Table of work function and density of states near the Fermi level for films with (010) faces

Listed here are 8 films with (010) faces with their work function and density of states near the Fermi level. These are calculated values, obtained with PBE in Quantum ESPRESSO 7.5, not measurements. All structures were first relaxed with PBEsol. Only then were the listed properties calculated, with a different method.

| crystal | crystal structure | film | work function (eV) | DOS within 0.2 eV of the Fermi level (states/eV per atom) |
|---|---|---|---|---|
| Zr2TiNi3(010) | – | 15 Å, Ti at the surface | 4.0 | 1.0 |
| ZrNi(010) | – | 15 Å, Zr at the surface | 3.6 | 0.9 |
| WMo(010) | Cmmm | 11.1 Å | 4.6 | 0.7 |
| Nb2AsP(010) | Imm2 | 6.8 Å | 4.6 | 0.6 |
| TaNbAsP(010) | Imm2 | 6.8 Å | 4.7 | 0.5 |
| Sc2Pt3Si2(010) | – | 9 Å, Sc at the surface | 3.8 | 0.5 |
| Ni2SiGe(010) | P2_1/m | 5.1 Å | 4.6 | 0.5 |
| HfTiSi2(010) | Pmn2_1 | 19.9 Å | 2.9 | 0.4 |

No clear connection between the density of states near the Fermi level and the work function can be seen in these data. The work function ranges from 2.9 eV for HfTiSi2(010) to 4.7 eV for TaNbAsP(010).